The table lists ionisation energy, band gap, surface energy and electron affinity for 9 films with (11-20) faces that contain sulfur, all calculated at the PBEsol level with GPAW.

| crystal | crystal structure | film | ionisation energy (eV) | band gap (eV) | surface energy (J/m²) | electron affinity (eV) |
|---|---|---|---|---|---|---|
| MgZnSeS(11-20) | P3m1 | 4.0 Å | 6.45 | 3.25 | 0.43 | 3.20 |
| MgZnS2(11-20) | R3m | 5.8 Å | 6.08 | 2.78 | 0.59 | 3.29 |
| ZnS(11-20) | wurtzite | 5.7 Å | 6.23 | 2.79 | 0.52 | 3.44 |
| MgZn2HgS4(11-20) | P3m1 | 3.9 Å | 6.20 | 2.45 | 0.35 | 3.75 |
| LiScS2(11-20) | P-6m2 | 13.0 Å | 5.07 | 1.29 | 0.45 | 3.78 |
| Al2CS(11-20) | R3m | 6.9 Å | 4.90 | 1.08 | 1.31 | 3.82 |
| GeSnSeS(11-20) | R3m | 8.0 Å | 4.73 | 0.75 | 0.28 | 3.98 |
| Hg2SeS(11-20) | P3m1 | 6.4 Å | 5.68 | 1.23 | 0.20 | 4.45 |
| HgS(11-20) | wurtzite | 8.3 Å | 5.72 | 0.97 | 0.22 | 4.76 |

At 4.76 eV, the electron affinity of HgS(11-20) is the largest in the set, while MgZnSeS(11-20) sits at the bottom with 3.20 eV. Sorting by electron affinity puts the crystals roughly, but not strictly, in order of falling band gap.

ZnS(11-20) and MgZnS2(11-20) go against this: ZnS(11-20) has the larger electron affinity (3.44 eV against 3.29 eV), yet its band gap is larger, 2.79 eV against 2.78 eV. The electron affinity hardly separates MgZn2HgS4(11-20) (3.75 eV) from LiScS2(11-20) (3.78 eV), yet the band gap does: 2.45 eV against 1.29 eV.